We calculated the density of states near the Fermi level, mean nearest-neighbour distance, density and net spin moment per atom of 10 crystals of four elements with PBE, running the calculations in VASP. The table gathers the results. As a rule, volumes from PBE come out slightly larger than measured values, so the densities come out slightly too low. We cannot tell from these calculations whether all of the crystals can be made. Some of them exist only on paper.

```
crystal	structure	DOS within 0.2 eV of the Fermi level (states/eV per atom)	mean nearest-neighbour distance (Å)	density (g/cm³)	net moment per atom (μB)
La2CuSnO6	R-3	0.30	2.1438	6.9	0.100
CrAlInCu	P4mm	0.46	2.6693	6.9	0.620
MgMn2Al4Ni	Pmmm	0.48	2.6087	4.4	0.556
HfMnIn2Si2	P-3m1	0.66	2.7860	7.8	0.502
Fe3GeS4O	P-6m2	1.05	2.2225	4.2	1.236
CsYMn2O6	P-6m2	0.13	2.0917	5.4	0.593
TaFePb2S6	Fm-3m	0.61	2.5724	6.4	0.431
Sr2TiMoS6	I4/m	0.45	2.5315	4.0	0.093
ZrHfCr2N4	P2/m	0.23	2.1488	8.7	0.506
Ba2ZrRuO6	P4/mmm	0.27	2.2175	6.5	0.213
```

The largest net spin moment per atom belongs to Fe3GeS4O (1.236 μB), the smallest to Sr2TiMoS6 (0.093 μB). Plotting net spin moment per atom against density of states near the Fermi level for these crystals would give no clear trend.